Density of states near the Fermi level and maximum atomic spin moment of crystals that contain iron

RPBE calculations in SIESTA 5.4.2 gave the density of states near the Fermi level and maximum atomic spin moment listed here for 19 crystals that contain iron. Before these calculations, the structures were relaxed using PBE. Unlike the other columns, the mean atomic mass is fixed by the formula.

| crystal | structure | DOS within 0.2 eV of the Fermi level (states/eV per atom) | mean atomic mass (u) | max. spin moment of an atom (μB) |
|---|---|---|---|---|
| FeNi | P4/mmm | 1.15 | 57.3 | 2.6 |
| Fe2CoNi | Pmmm | 0.99 | 57.3 | 2.7 |
| FeRh | CsCl type | 0.98 | 79.4 | 3.2 |
| FeNi | Cccm | 0.94 | 57.3 | 2.7 |
| FeNi3PdPt3 | P-4m2 | 0.93 | 115.4 | 3.1 |
| Fe2CuAuAs2 | P-4m2 | 0.92 | 87.0 | 2.5 |
| MnFeCo2Ni4 | Pmm2 | 0.85 | 57.9 | 3.2 |
| FeCo2Pd2 | I4/mmm | 0.83 | 77.3 | 2.8 |
| Fe7NiN2 | P4/mmm | 0.79 | 47.8 | 2.9 |
| Fe2CoPt | R3m | 0.78 | 91.4 | 2.9 |
| FeNiGe2O6 | R-3 | 0.68 | 35.6 | 3.7 |
| MnFeNi6 | P4/mmm | 0.67 | 57.9 | 3.5 |
| ZrFe2 | cubic Laves | 0.67 | 67.6 | 1.9 |
| FePt | P4/mmm | 0.66 | 125.5 | 3.0 |
| FeMo3N4 | P2/m | 0.58 | 50.0 | 2.8 |
| LaFeSO2 | P4/mmm | 0.53 | 51.8 | 3.0 |
| FeNiSi2O6 | R-3 | 0.48 | 26.7 | 3.8 |
| LaYFe2O6 | P4/mmm | 0.47 | 43.5 | 2.6 |
| FeIrP | Amm2 | 0.37 | 93.0 | 2.5 |

Here mean atomic mass and maximum atomic spin moment vary without a clear connection. FeNi (Cccm) and MnFeNi6 almost match in mean atomic mass (57.3 u against 57.9 u). Their maximum atomic spin moments, 2.7 μB and 3.5 μB, do not. The maximum atomic spin moment is largest for FeNiSi2O6, at 3.8 μB, and smallest for ZrFe2, at 1.9 μB.